**Computed effective electron mass, effective hole mass, mean nearest-neighbour distance and formation energy for crystals of three elements**

For 13 crystals of three elements, the effective electron mass, effective hole mass, mean nearest-neighbour distance and formation energy come from calculations with r2SCAN in VASP 6.6.1. The table collects them.

| crystal | structure | electron mass (mₑ) | hole mass (mₑ) | mean nearest-neighbour distance (Å) | formation energy (eV/atom) |
|---|---|---|---|---|---|
| TiSiO4 | I4_1md | 2.25 | 1.56 | 1.7883 | −3.053 |
| TiRuO3 | Cc | 1.41 | 2.06 | 1.9618 | −2.269 |
| Ca2HfO4 | Pbam | 0.68 | 1.53 | 2.1593 | −3.596 |
| LuBO3 | R-3c | 0.47 | 1.33 | 1.5521 | −3.353 |
| AlPO4 | Pnma | 0.47 | 1.82 | 1.5724 | −2.862 |
| ScAlN2 | R-3m | 0.39 | 0.48 | 2.1159 | −1.766 |
| Al5BN6 | P3m1 | 0.36 | 0.81 | 1.8007 | −1.463 |
| LiTlCl3 | Fm-3m | 0.28 | 0.59 | 2.8889 | −1.056 |
| YGa5N6 | P-3m1 | 0.28 | 0.97 | 2.1586 | −0.409 |
| GaBP2 | P-4m2 | 0.26 | 0.24 | 2.1134 | −0.272 |
| Mg3Se2S | Cmc2_1 | 0.23 | 0.68 | 2.4909 | −1.535 |
| Ag3SBr | R32 | 0.21 | 1.27 | 2.5666 | −0.273 |
| In4AsP3 | I-42m | 0.06 | 0.13 | 2.5675 | −0.374 |

The formation energy is highest for GaBP2 (−0.272 eV/atom) and lowest for Ca2HfO4 (−3.596 eV/atom). Crystals with a higher formation energy mostly have a smaller effective electron mass. Compare TiRuO3 with LuBO3. The formation energy is −2.269 eV/atom for TiRuO3 and −3.353 eV/atom for LuBO3. The effective electron mass is 1.41 mₑ for TiRuO3 and 0.47 mₑ for LuBO3, so it is larger for the crystal with the higher formation energy. YGa5N6 and Mg3Se2S form one more exception. The formation energy is higher for YGa5N6 (−0.409 eV/atom) than for Mg3Se2S (−1.535 eV/atom). The effective electron mass, however, is larger for YGa5N6. It is 0.28 mₑ, compared with 0.23 mₑ for Mg3Se2S. Of the crystals in the table, 5 contain oxygen. They average −3.027 eV/atom in formation energy. The remaining crystals average −0.893 eV/atom.